Results for boron vacancies: outward shift of the neighbours, defect formation energy and maximum shift of a host atom

r2SCAN calculations in VASP gave the outward shift of the neighbours, defect formation energy and maximum shift of a host atom listed here for 9 boron vacancies.

| crystal | crystal structure | defect | mean outward shift of neighbours (Å) | defect formation energy (eV) | max. shift of a host atom (Å) |
|---|---|---|---|---|---|
| RhB | NiAs type | B vacancy, cell of 31 atoms | 0.0 | 0.633 | 0.151 |
| Ga3BAs4 | P3m1 | B vacancy, cell of 31 atoms | 0.1 | 0.743 | 0.398 |
| GaB5As6 | Pmm2 | B vacancy (site 3 of 3), cell of 23 atoms | 0.1 | 2.332 | 0.129 |
| MgHfB4 | Pmmm | B vacancy (site 1 of 2), cell of 23 atoms | 0.2 | 2.899 | 0.244 |
| HfTiB4 | P6/mmm | B vacancy, cell of 23 atoms | 0.0 | 3.666 | 0.038 |
| ZrB2 | P6/mmm | B vacancy, cell of 23 atoms | 0.1 | 3.884 | 0.072 |
| B3AsP2 | I-4m2 | B vacancy (next to 4 P), cell of 29 atoms | 0.0 | 4.180 | 0.060 |
| BN | zinc blende | B vacancy, cell of 53 atoms | 0.1 | 7.913 | 0.135 |
| InBO3 | R-3c | B vacancy, cell of 39 atoms | -0.1 | 11.127 | 0.050 |

On the whole, a larger maximum shift of a host atom went with a larger outward shift of the neighbours in this table. The comparison of the B vacancy in RhB with the B vacancy in ZrB2 ran the other way. With 0.151 Å against 0.072 Å, the B vacancy in RhB had the larger maximum shift of a host atom, yet its outward shift of the neighbours of 0.0 Å was smaller than the 0.1 Å of the B vacancy in ZrB2.

The energies listed are for neutral defects, where atoms were exchanged with the pure elements.